# Calculated ionisation energy, electron affinity and minimum direct gap for films with (11-20) faces that contain sulfur

For 9 films with (11-20) faces that contain sulfur I calculated the ionisation energy, electron affinity and minimum direct gap with PBE0@PBE, using GPAW. The results are in the table. Structure relaxation was done earlier, with PBEsol.

| crystal | crystal structure | film | ionisation energy (eV) | electron affinity (eV) | minimum direct gap (eV) |
|---|---|---|---|---|---|
| LiGaS2(11-20) | P3m1 | 15.2 Å | 6.9 | 3.684 | 3.2 |
| Ge3TeSeS(11-20) | P3m1 | 9.9 Å | 5.2 | 3.650 | 1.7 |
| CdS(11-20) | wurtzite | 6.2 Å | 7.1 | 3.409 | 3.7 |
| ZnCdSeS(11-20) | P3m1 | 8.1 Å | 7.1 | 3.361 | 3.7 |
| Be2CdHgS4(11-20) | P3m1 | 9.3 Å | 6.6 | 3.347 | 3.3 |
| Pb2SeS(11-20) | R-3m | 8.5 Å | 5.4 | 2.976 | 2.4 |
| Zn3TeSeS(11-20) | P3m1 | 8.1 Å | 6.5 | 2.938 | 3.5 |
| Li2Ga2S3O(11-20) | – | 8 Å, O at the surface | 6.9 | 2.787 | 4.2 |
| TlBiS2(11-20) | R-3m | 8.2 Å | 5.5 | 2.780 | 2.8 |

Sorting by ionisation energy roughly sorts by minimum direct gap too, since higher ionisation energies tend to come with larger minimum direct gaps. LiGaS2(11-20) and Zn3TeSeS(11-20) go against this. LiGaS2(11-20) has the higher ionisation energy of the two, 6.9 eV compared with 6.5 eV, but its minimum direct gap, 3.2 eV, is smaller than the 3.5 eV of Zn3TeSeS(11-20). Li2Ga2S3O(11-20) has the largest minimum direct gap in the table, 4.2 eV, and Ge3TeSeS(11-20) has the smallest minimum direct gap, 1.7 eV.